### Minimum direct gaps for a set of crystals of space group P-3m1 that contain oxygen

Here are the minimum direct gaps I calculated for 7 crystals of space group P-3m1 that contain oxygen, using HSE06@PBE as implemented in GPAW. The crystal structures themselves had been relaxed beforehand with rev-vdW-DF2. The mean atomic mass in the table is not a result of the calculations but follows directly from the formula.

```
crystal   mean atomic mass (u)  minimum direct gap (eV)
Lu2Ge2O5                    64                     1.85
WMoO4                       57                     2.01
In2Ge2O5                    51                     1.34
Y2Ge2O5                     45                     1.79
Cd3H4O5                     35                     2.27
CdH2O2                      29                     3.63
Mg3H4O5                     13                     5.67
```

The minimum direct gap and the mean atomic mass broadly run against each other here, so that a larger minimum direct gap usually comes with a lower mean atomic mass. Lu2Ge2O5 and In2Ge2O5 go against the trend. With a minimum direct gap of 1.85 eV, Lu2Ge2O5 lies above In2Ge2O5 at 1.34 eV, while its mean atomic mass is higher, at 64 u against 51 u.

The same happens with WMoO4 and Y2Ge2O5. At 2.01 eV, WMoO4 has a larger minimum direct gap than Y2Ge2O5 (1.79 eV), but its mean atomic mass (57 u) is still higher than that of Y2Ge2O5 (45 u). If you separate out the 3 crystals that contain hydrogen, their mean minimum direct gap is 3.86 eV, against 1.75 eV for the remaining ones. Mg3H4O5 comes out with the largest minimum direct gap in the table (5.67 eV), and In2Ge2O5 with the smallest minimum direct gap (1.34 eV).